Crystals of space group I4/mmm: elastic constant C11, minimum optical phonon frequency and Debye temperature

Calculated elastic constant C11, minimum optical phonon frequency and Debye temperature for 7 crystals of space group I4/mmm follow. Method: PBEsol, program: unnamed code.

```
crystal   C11 (GPa)  min. optical phonon at Γ (cm⁻¹)  elastic Debye temperature (K)
Ta8Co        320.00                               87                         271.82
HfTi2N3      536.45                              162                         699.66
Ta8Pd        301.34                               91                         277.73
Al3Ru4Mo     409.88                              143                         509.39
Ta3NbC4      789.33                              139                         631.84
WMo8         504.92                              126                         452.92
Nb2Si2C3     379.59                               38                         625.75
```

Ta3NbC4 has the highest elastic constant C11, 789.33 GPa. Ta8Pd has the lowest, 301.34 GPa. Debye temperature and elastic constant C11 tend to rise together: where Debye temperature is higher, elastic constant C11 is usually higher.

Nb2Si2C3 and WMo8 break the pattern. Debye temperature: 625.75 K for Nb2Si2C3, 452.92 K for WMo8. Elastic constant C11: 379.59 GPa for Nb2Si2C3, 504.92 GPa for WMo8, so the elastic constant C11 of Nb2Si2C3 is lower. With Debye temperature of 631.84 K and 625.75 K, Ta3NbC4 and Nb2Si2C3 are near twins in that respect. In elastic constant C11 they differ: 789.33 GPa and 379.59 GPa.